For 13 crystals that contain lead I ran PBEsol calculations in VASP. The table shows the resulting density, formation energy and mean nearest-neighbour distance.

| crystal | structure | density (g/cm³) | formation energy (eV/atom) | mean nearest-neighbour distance (Å) |
|---|---|---|---|---|
| CoPb2TeO6 | Fm-3m | 9.259 | −1.078 | 2.129 |
| GePb3C2 | Cmc2_1 | 9.122 | 1.185 | 2.366 |
| ZrNbPb2O6 | I4mm | 8.343 | −2.310 | 2.133 |
| ZnPb4Se5 | I4/mmm | 7.965 | −0.460 | 2.767 |
| SrTiPb2O6 | P4mm | 7.652 | −2.087 | 2.096 |
| In2Pb | antifluorite | 7.613 | 0.148 | 3.139 |
| GeSn2Pb3 | P3m1 | 7.189 | 0.221 | 2.794 |
| PbSnS2 | Fd-3m | 6.574 | −0.502 | 2.893 |
| MgSnPbS3 | P3m1 | 5.521 | −0.775 | 2.768 |
| Si8GePb3 | Cm | 5.216 | 0.305 | 2.435 |
| CdPb2Cl6 | P-31m | 4.816 | −1.103 | 2.690 |
| CsRbPb2I6 | P4/mmm | 4.763 | −1.122 | 3.375 |
| CdGePbS4 | I-4 | 4.543 | −0.418 | 2.358 |

As far as I can tell, the formation energy doesn't follow the mean nearest-neighbour distance here, in either direction. With a mean nearest-neighbour distance of 2.366 Å for GePb3C2 and 2.358 Å for CdGePbS4, the two are close, yet the formation energy comes out at 1.185 eV/atom and −0.418 eV/atom. Of all the entries, GePb3C2 comes out with the highest formation energy (1.185 eV/atom), while the lowest formation energy belongs to ZrNbPb2O6 (−2.310 eV/atom).